Below are 9 crystals that contain zinc. For each, the density, band gap, effective hole mass and mean nearest-neighbour distance were calculated. The calculations used AM05 in Quantum ESPRESSO.

\begin{tabular}{lrrrrr}
\hline
crystal & structure & density (g/cm³) & band gap (eV) & hole mass (mₑ) & mean nearest-neighbour distance (Å) \\
\hline
ZnCd2Te3 & I-4m2 & 5.72 & 0.8 & 0.16 & 2.74 \\
ZnSiN2 & P3m1 & 4.82 & 0.7 & 0.62 & 1.78 \\
KZnAs & P-6m2 & 3.78 & 0.3 & 0.15 & 2.79 \\
ZnCdTeSe & Pmm2 & 5.64 & 0.5 & 0.15 & 2.57 \\
ZnBeS2 & P3m1 & 3.43 & 3.0 & 0.55 & 2.16 \\
KZnP & P-6m2 & 3.13 & 0.9 & 0.24 & 2.70 \\
KZnSb & P-6m2 & 4.04 & 0.5 & 0.12 & 2.97 \\
ZnS & wurtzite & 4.20 & 2.2 & 0.43 & 2.32 \\
ZnBeTe2 & P3m1 & 5.43 & 1.7 & 0.31 & 2.49 \\
\hline
\end{tabular}

Crystals with a larger mean nearest-neighbour distance mostly have a smaller effective hole mass. Check ZnCd2Te3 and ZnCdTeSe for yourself. ZnCd2Te3 has the larger mean nearest-neighbour distance (2.74 Å, against 2.57 Å for ZnCdTeSe), yet its effective hole mass (0.16 mₑ) is larger than that of ZnCdTeSe (0.15 mₑ). Going down a group changes one element in KZnP 0.24 mₑ, KZnAs 0.15 mₑ, KZnSb 0.12 mₑ. The effective hole mass decreases at each step. Band gaps from AM05 usually fall short of measured ones.